This table holds 9 boron-doped crystals that contain sulfur. Its columns give the distance to the site's neighbours, maximum gap near the Fermi level and change in volume per atom. All values came from r2SCAN calculations in the unnamed code.

| crystal | crystal structure | defect | mean distance to neighbours (Å) | max. gap near the Fermi level (eV) | change in volume (%) |
|---|---|---|---|---|---|
| Zn3Hg3Te2Se3S | P31m | B-doped, cell of 36 atoms | 2.2090 | 0.282 | −1.27 |
| Cu2ZnSnS4 | I-4 | B-doped, cell of 32 atoms | 1.9843 | 0.791 | −4.85 |
| Ag2GeS3 | Cmc2_1 | B-doped, cell of 36 atoms | 1.9542 | 0.991 | −3.77 |
| Cu2SiS3 | Cc | B-doped, cell of 36 atoms | 1.9722 | 1.767 | −2.13 |
| ZnAlPS | R3m | B-doped, cell of 64 atoms | 2.0340 | 2.322 | −1.31 |
| CuCSN | R3m | B-doped, cell of 52 atoms | 1.2611 | 2.330 | −0.23 |
| ZnS | P6_3mc | B-doped, cell of 36 atoms | 1.9747 | 2.375 | −1.78 |
| GeS2 | Fdd2 | B-doped, cell of 36 atoms | 1.9267 | 2.424 | −0.55 |
| CsCSN | Pnma | B-doped, cell of 32 atoms | 1.3192 | 3.812 | 0.25 |

The maximum gap near the Fermi level ranged from 0.282 eV for B-doped Zn3Hg3Te2Se3S to 3.812 eV for B-doped CsCSN. A larger maximum gap near the Fermi level generally went with a smaller distance to the site's neighbours. This was a tendency, not a strict rule.

The tendency failed for B-doped ZnAlPS and B-doped Ag2GeS3. B-doped ZnAlPS had a larger maximum gap near the Fermi level (2.322 eV against 0.991 eV). But its distance to the site's neighbours of 2.0340 Å was larger than the 1.9542 Å of B-doped Ag2GeS3. Compare B-doped CuCSN with B-doped ZnS. Their maximum gap near the Fermi level values were close, 2.330 eV and 2.375 eV. Their distance to the site's neighbours values, 1.2611 Å and 1.9747 Å, were clearly apart.